### Density of states near the Fermi level, maximum atomic spin moment and degree of spin polarisation near the Fermi level across a set of crystals that contain nitrogen

In this section we turn to 8 crystals that contain nitrogen, whose density of states near the Fermi level, maximum atomic spin moment and degree of spin polarisation near the Fermi level were calculated with RPBE using SIESTA 5.4.2 and are set out in the table below. It should be said that the structures were not relaxed in these calculations but had been relaxed beforehand with PBEsol. Unlike the other columns, the mean atomic mass requires no calculation of this kind, since it is fixed by the formula alone.

| crystal | structure | DOS within 0.2 eV of the Fermi level (states/eV per atom) | max. spin moment of an atom (μB) | degree of spin polarisation (%) | mean atomic mass (u) |
|---|---|---|---|---|---|
| MnSnBiN | P3m1 | 0.52 | 3.95 | 2.63 | 99.16 |
| MnSnAsN | P3m1 | 0.33 | 3.04 | 5.86 | 65.64 |
| Zr2CrN | P6_3/mmc | 0.58 | 2.61 | 6.27 | 62.11 |
| CrN | rock salt | 1.14 | 2.31 | 70.63 | 33.00 |
| MnSnPN | P3m1 | 0.50 | 2.30 | 23.87 | 54.66 |
| Zr2VN | P6_3/mmc | 0.90 | 1.50 | 29.10 | 61.85 |
| HfVN2F2 | Pm | 0.39 | 1.05 | 100.00 | 49.24 |
| ScInCo6N2 | P4/mmm | 0.55 | 0.95 | 26.54 | 54.14 |

Of the crystals listed, MnSnBiN has the largest maximum atomic spin moment, 3.95 μB, and ScInCo6N2 the smallest, at 0.95 μB. The degree of spin polarisation near the Fermi level broadly moves against the maximum atomic spin moment, so that crystals whose maximum atomic spin moment is larger tend to have a degree of spin polarisation near the Fermi level that is lower. The tendency does not hold everywhere. Compared with ScInCo6N2, CrN has the larger maximum atomic spin moment (2.31 μB against 0.95 μB) but a degree of spin polarisation near the Fermi level that is higher, 70.63 % against 26.54 %.